This table brings together 10 point defects in crystals that contain magnesium and their maximum atomic spin moment, maximum gap near the Fermi level and distance to the site's neighbours. The numbers come from PBE calculations run in VASP.

| crystal | crystal structure | defect | max. spin moment of an atom (μB) | max. gap near the Fermi level (eV) | mean distance to neighbours (Å) |
|---|---|---|---|---|---|
| MgZnSe2 | P-4m2 | 12.5% Fe | 3.28 | 0.85 | 2.467 |
| LiMgVO4 | Cmcm | P-doped, cell of 28 atoms | 0.33 | 1.09 | 2.199 |
| MgZn3O4 | P-43m | 16.7% Cu | 0.56 | 0.38 | 2.010 |
| MgZnO2 | R-3m | 25% Au, −1.5% biaxial strain in the (0001) plane | 0.47 | 0.34 | 2.315 |
| Mg2CdO3 | I-4m2 | 10% Cu | 0.58 | 0.29 | 2.017 |
| Mg3Se2S | P3m1 | Sb-doped, cell of 24 atoms | 0.27 | 1.36 | 2.787 |
| MgZn2O3 | P3m1 | 16.7% N | 0.60 | 0.28 | 2.038 |
| MgZnGeO4 | C2/m | 12.5% N | 0.40 | 1.57 | 1.784 |
| MgHfN2 | I-42d | Ga-doped, cell of 32 atoms | 0.12 | 2.57 | 2.002 |
| Mg2SiGeO6 | R3 | Fe-doped, cell of 40 atoms | 1.75 | 0.96 | 1.909 |

If you sort the crystals by maximum gap near the Fermi level, the maximum atomic spin moment generally falls as you go, if not at every single step. Not every crystal fits, though. MgZnSe2 with 12.5% Fe has a larger maximum gap near the Fermi level than Mg2CdO3 with 10% Cu (0.85 eV against 0.29 eV), yet a larger maximum atomic spin moment (3.28 μB against 0.58 μB). Looking down the maximum gap near the Fermi level column, the largest value belongs to Ga-doped MgHfN2 (2.57 eV) and the smallest to MgZn2O3 with 16.7% N (0.28 eV).